## Table of distance to the site's neighbours and change in volume per atom for point defects in crystals that contain oxygen

The table below lists the distance to the site's neighbours and change in volume per atom of 20 point defects in crystals that contain oxygen, calculated with PBEsol in Quantum ESPRESSO 7.5.

```
crystal,crystal structure,defect,mean distance to neighbours (Å),change in volume (%)
Ba2ZrHfO6,P4/mmm,25% K,2.988,-0.23
Sr4As2O,I4/mmm,"La-doped, cell of 35 atoms",2.703,0.21
ZrTiO4,Pmc2_1,12.5% P,2.626,-6.65
Li2H2SeO5,P2_1,25% Hg,2.584,4.68
PbTiO3,P4mm,"Cl-doped, cell of 30 atoms",2.399,6.35
TiO2,P3_121,"Cl-doped, cell of 27 atoms",2.361,2.23
AlAgO2,P6_3/mmc,25% S,2.312,15.16
RhBO3,R-3c,"Pb-doped, cell of 40 atoms",2.281,4.78
Ba2YCu3O7,Pmmm,7.14% Cl,2.278,13.91
HfSnO4,Cmmm,"6.25% F, +3% biaxial strain in the (001) plane",2.242,1.35
MgZn3O4,P3m1,16.7% In,2.182,4.33
BaZnSO,Cmcm,25% In,2.128,4.61
LiNbO3,R3c,"Zr-doped, cell of 40 atoms",2.082,1.22
RuO2,rutile,"F-doped, cell of 24 atoms",2.080,0.94
KBe2BO3F2,R32,"Cl-doped, cell of 36 atoms",2.037,5.03
Li4CrMoO8,Amm2,"Zn-doped, cell of 28 atoms",2.026,0.68
MoO3,ReO3 type,"Ta-doped, cell of 32 atoms",1.952,1.35
WMoO6,P4cc,"Ta-doped, cell of 32 atoms",1.931,4.77
WO3,ReO3 type,"N-doped, cell of 32 atoms",1.920,0.57
MgZnO2,P3m1,16.7% Al,1.807,0.15
```

No clear relation between the distance to the site's neighbours and the change in volume per atom is apparent in this table. ZrTiO4 with 12.5% P and Li2H2SeO5 with 25% Hg have nearly the same distance to the site's neighbours (2.626 Å and 2.584 Å), but their change in volume per atom differs clearly: -6.65 % against 4.68 %.